Below are 6 crystals of four elements with their shear modulus and minimum optical phonon frequency. The values come from BLYP calculations in SIESTA.

| crystal | structure | shear modulus (GPa) | min. optical phonon at Γ (cm⁻¹) |
|---|---|---|---|
| AlB2PN2 | P3m1 | 102 | 171.3 |
| LaGa2BiO6 | R3 | 54 | 104.0 |
| ScGa2BiO6 | R3 | 46 | 114.9 |
| ScCu2IN2 | I-4m2 | 28 | 93.9 |
| Na2Li4HgPb | P4/mmm | 10 | 42.4 |
| CsRbSiF6 | F-43m | 6 | 65.3 |

Crystals with a higher minimum optical phonon frequency mostly have a higher shear modulus as well. ScGa2BiO6 and LaGa2BiO6 go against this: ScGa2BiO6 has the higher minimum optical phonon frequency (114.9 cm⁻¹ against 104.0 cm⁻¹), yet its shear modulus is lower (46 GPa against 54 GPa).